## Crystals of space group P-6m2 that contain fluorine: calculated mean nearest-neighbour distance and band gap

The mean nearest-neighbour distance and band gap given below for 8 crystals of space group P-6m2 that contain fluorine were obtained from PBEsol calculations performed with VASP.

| crystal | mean nearest-neighbour distance (Å) | band gap (eV) |
|---|---|---|
| CsCdCO3F | 1.837 | 1.4 |
| Li2CuAgF4 | 2.085 | 0.0 |
| SnPF | 2.579 | 0.0 |
| NaCdCO3F | 1.730 | 2.1 |
| KCdCO3F | 1.763 | 1.9 |
| MgZnAsF | 2.342 | 0.0 |
| HfGaP2F | 2.322 | 0.0 |
| RbCdCO3F | 1.789 | 1.7 |

The values of mean nearest-neighbour distance span the interval between 1.730 Å, for NaCdCO3F, and 2.579 Å, for SnPF. The mean nearest-neighbour distance and the band gap are inversely correlated in this set: a larger mean nearest-neighbour distance is mostly accompanied by a smaller band gap.

The calculations say nothing about whether all of these crystals can be made. Some of them have so far been described only on paper.